### Table of net spin moment per atom and ionisation energy, films that contain oxygen

For 8 films that contain oxygen, the net spin moment per atom and ionisation energy were calculated with PBEsol using VASP 6.6.1. The results are collected in the following table.

```
crystal         crystal structure                    film  net moment per atom (μB)  ionisation energy (eV)
Ca3MnO4(010)                 C2/m                   6.6 Å                      0.62                     2.3
Li2MnO2(0001)               P-3m1                  15.7 Å                      1.00                     1.7
YCrO3(001)                   Pnma                  10.4 Å                      0.60                     3.9
Gd2O3(0001)                  R-3c                   5.0 Å                      2.80                     3.2
NbVO4(010)                 P2_1/c                   4.7 Å                      0.33                     5.1
Gd2SeO2(101)               I4/mmm                  10.9 Å                      2.80                     3.2
MgZn2CuO4(110)                  –  8 Å, Mg at the surface                      0.12                     4.5
CoAs2O6(10-11)              P-31m                   6.1 Å                      0.33                     6.1
```

A higher ionisation energy generally goes together with a smaller net spin moment per atom in this table. Comparing Gd2O3(0001) with Ca3MnO4(010) gives a counterexample. The ionisation energy is higher for Gd2O3(0001) (3.2 eV against 2.3 eV), while the net spin moment per atom is larger (2.80 μB against 0.62 μB).